Each row is one of 10 crystals of space group Imm2. The columns give the effective hole mass and minimum direct gap. These are calculated values (GLLB-SC, GPAW). Structure relaxation was a separate step. It used another method, r2SCAN.

| crystal | hole mass (mₑ) | minimum direct gap (eV) |
|---|---|---|
| ZnCdHgTe3 | 0.109 | 0.639 |
| ZnCd2Te2Se | 0.200 | 1.201 |
| MgCdHgTe3 | 0.238 | 1.304 |
| MgZn2Se3 | 0.381 | 3.069 |
| MgCd2SeS2 | 0.494 | 3.054 |
| Ta3N5 | 0.749 | 2.809 |
| SrGe6N8 | 1.503 | 5.188 |
| CaGe6N8 | 1.790 | 5.206 |
| BaSi6N8 | 2.016 | 6.027 |
| Hf3Si3N8 | 2.063 | 3.758 |

Crystals with a larger minimum direct gap tend to have a larger effective hole mass as well. The trend is not strict. For MgZn2Se3 the minimum direct gap is 3.069 eV, for Ta3N5 it is 2.809 eV. So MgZn2Se3 has the larger minimum direct gap. But the effective hole mass of MgZn2Se3 (0.381 mₑ) is smaller than that of Ta3N5 (0.749 mₑ). The effective hole mass spans from 0.109 mₑ for ZnCdHgTe3 to 2.063 mₑ for Hf3Si3N8.